Films that contain hafnium: band gap, electron affinity and ionisation energy

Here we collect the band gap, electron affinity and ionisation energy of 7 films that contain hafnium. Every value was calculated with PW91, using SIESTA 5.4.2. The crystal structures had been relaxed beforehand with PBEsol.

```
crystal,crystal structure,film,band gap (eV),electron affinity (eV),ionisation energy (eV)
HfNiSi(110),half-Heusler,4.0 Å,0.260,3.326,3.59
Hf2NiPtSn2(11-20),R3m,4.4 Å,0.330,3.657,3.99
RbHfAgTe3(010),P2_1/m,4.2 Å,1.432,3.632,5.06
HfSnO4(100),Cmmm,13.6 Å,1.460,6.042,7.50
HfSO(001),P2_13,8.5 Å,2.134,2.951,5.08
Sr2ZrHfO6(100),I4/m,8.6 Å,3.837,1.740,5.58
HfO2(001),P2_1/c,7.8 Å,4.237,2.812,7.05
```

Of all the crystals in the table, HfO2(001) has the largest band gap at 4.237 eV, while HfNiSi(110) has the smallest band gap at 0.260 eV. On the whole, crystals with a larger band gap also have a higher ionisation energy, though not every pair follows this. Sr2ZrHfO6(100) goes against this: its band gap is larger than that of HfSnO4(100) (3.837 eV against 1.460 eV), yet its ionisation energy is lower (5.58 eV against 7.50 eV). The 4 crystals that contain oxygen have a mean band gap of 2.917 eV. The others average 0.674 eV. RbHfAgTe3(010) and HfSnO4(100) have nearly the same band gap (1.432 eV and 1.460 eV), but their ionisation energy differs clearly (5.06 eV against 7.50 eV).